# Results for crystals of space group P2_13 that contain sulfur: density and lattice parameter a

The following table gives calculated values of the density and lattice parameter a for 7 crystals of space group P2_13 that contain sulfur. All calculations were carried out with MACE-MPA-0 in MACE.

| crystal | density (g/cm³) | a (Å) |
|---|---|---|
| PtSiS | 8.5 | 5.850 |
| HfSO | 8.2 | 5.682 |
| RhSbS | 7.5 | 6.093 |
| NiSbS | 6.7 | 5.959 |
| PdSeS | 6.3 | 6.109 |
| SnSO | 5.8 | 5.765 |
| ZrSO | 4.9 | 5.726 |

Across these crystals, the density did not follow the lattice parameter a in any recognisable way.